Calculated values of volume per atom, minimum optical phonon frequency, maximum zone-centre phonon frequency without LO shift and band gap follow for 8 crystals of space group P6_3mc that contain tellurium. Method: PBE. Program: VASP 6.6.1.

| crystal | volume per atom (Å³) | min. optical phonon at Γ (cm⁻¹) | max. phonon at Γ, no LO shift (cm⁻¹) | band gap (eV) |
|---|---|---|---|---|
| MgTe | 34.5 | 31.0 | 269.52 | 2.340 |
| HgCdTe2 | 36.6 | 19.3 | 143.36 | 0.000 |
| Zn3Te2Se | 27.6 | 30.9 | 219.17 | 0.530 |
| HgZnTe2 | 33.1 | 19.6 | 177.20 | 0.000 |
| ZnTe | 29.5 | 35.7 | 186.21 | 1.071 |
| K6ZnTe4 | 40.2 | 39.0 | 148.80 | 1.616 |
| Cd3Te2Se | 34.1 | 13.6 | 180.21 | 0.259 |
| Mg3Te2Se | 31.8 | 23.9 | 305.11 | 1.880 |

Sorting by maximum zone-centre phonon frequency without LO shift roughly sorts by band gap too. A higher maximum zone-centre phonon frequency without LO shift mostly means a larger band gap. The trend fails for Zn3Te2Se and K6ZnTe4. Of the two, Zn3Te2Se has the higher maximum zone-centre phonon frequency without LO shift, at 219.17 cm⁻¹ against 148.80 cm⁻¹. Yet its band gap of 0.530 eV is smaller than the 1.616 eV of K6ZnTe4.

With PBE, calculated band gaps usually come out smaller than measured ones.